We calculated the band gap, density and formation energy of 17 crystals that contain caesium with PBE, using CP2K. The results are given in the table.

\begin{tabular}{lrrr}
\hline
crystal & band gap (eV) & density (g/cm³) & formation energy (eV/atom) \\
\hline
CsNaAu2 (P4/mmm) & 0.0 & 7.2 & -0.192 \\
CsAu3AsCl (P3m1) & 0.6 & 6.9 & -0.361 \\
Cs2LuTa2O8 (P4/mmm) & 0.0 & 6.8 & -2.474 \\
CsGaRu2O6 (P4/mmm) & 0.0 & 6.1 & -1.050 \\
Cs2ScTa2O8 (P4/mmm) & 0.0 & 5.9 & -2.374 \\
CsK3Cd2Hg2Sb4 (Pm) & 0.0 & 4.9 & -0.385 \\
CsLi6BiO6 (R-3m) & 1.3 & 4.8 & -1.645 \\
CsLiWO4 (I-4) & 4.7 & 4.2 & -2.345 \\
Cs2SeBr6 (Fm-3m) & 1.8 & 4.0 & -1.148 \\
Cs6Br4O (R-3c) & 1.6 & 3.6 & -1.668 \\
Cs2PbCl6 (Fm-3m) & 1.2 & 3.6 & -1.415 \\
Cs4TaBiCl12 (P-3m1) & 1.4 & 3.3 & -1.695 \\
CsLaCl4 (R-3m) & 4.8 & 3.3 & -2.349 \\
CsSrICl2 (P4mm) & 4.2 & 3.1 & -2.188 \\
Cs4NbBiCl12 (P-3m1) & 0.7 & 3.1 & -1.649 \\
CsRbSnCl6 (F-43m) & 2.5 & 3.0 & -1.512 \\
CsRbZrCl6 (F-43m) & 3.7 & 2.9 & -2.045 \\
\hline
\end{tabular}

Where the density is higher, the band gap is usually smaller. CsLiWO4 and Cs4NbBiCl12 go against this tendency. The density of CsLiWO4 is higher (4.2 g/cm³ against 3.1 g/cm³), yet its band gap is larger (4.7 eV against 0.7 eV). For the 8 crystals that contain chlorine, the mean density is 3.6 g/cm³, against 5.3 g/cm³ for the rest.